Minimum direct gap, ionisation energy and electron affinity for a set of films with (11-20) faces

Listed below are 16 films with (11-20) faces with their minimum direct gap, ionisation energy and electron affinity. These are calculated values, obtained with LDA in GPAW. The structures were not relaxed in these calculations but had been relaxed with PBEsol before.

| crystal | crystal structure | film | minimum direct gap (eV) | ionisation energy (eV) | electron affinity (eV) |
|---|---|---|---|---|---|
| Ga3AsP2(11-20) | P3m1 | 7.8 Å | 1.5 | 5.344 | 4.26 |
| GaTlAsP(11-20) | P3m1 | 4.1 Å | 1.7 | 5.492 | 3.89 |
| GaBSb2(11-20) | R3m | 4.0 Å | 1.1 | 5.075 | 4.11 |
| CaLiGaAs2(11-20) | P3m1 | 8.3 Å | 0.5 | 4.301 | 3.75 |
| Al2InAsP2(11-20) | P3m1 | 4.0 Å | 2.1 | 5.765 | 3.80 |
| ZnS(11-20) | wurtzite | 7.6 Å | 2.6 | 6.405 | 3.80 |
| CsKZn2P2(11-20) | – | 8 Å, Cs at the surface | 1.1 | 3.175 | 2.11 |
| AlGaSbP(11-20) | R3m | 4.2 Å | 1.8 | 5.450 | 3.78 |
| Zn3SeS2(11-20) | P3m1 | 7.7 Å | 2.1 | 6.120 | 3.98 |
| GaInSbP(11-20) | R3m | 8.5 Å | 1.0 | 5.077 | 4.17 |
| In3SbP2(11-20) | P3m1 | 4.3 Å | 1.8 | 5.256 | 3.71 |
| LiInTe2(11-20) | P3m1 | 6.8 Å | 1.2 | 5.394 | 4.28 |
| Si3Ge(11-20) | R3m | 5.8 Å, H-capped | 1.4 | 4.890 | 3.51 |
| MgZnSe2(11-20) | P3m1 | 6.1 Å | 2.4 | 6.204 | 3.81 |
| In2SbAs(11-20) | R3m | 6.7 Å | 0.5 | 4.941 | 4.75 |
| AlP(11-20) | wurtzite | 17.4 Å | 1.7 | 5.834 | 4.11 |

The largest electron affinity belongs to In2SbAs(11-20) (4.75 eV), and the smallest electron affinity to CsKZn2P2(11-20) (2.11 eV). I see no clear relation between the minimum direct gap and the electron affinity in this table. Taking separately the 4 crystals that contain zinc, I find a mean electron affinity of 3.42 eV, compared with 4.01 eV for the other crystals.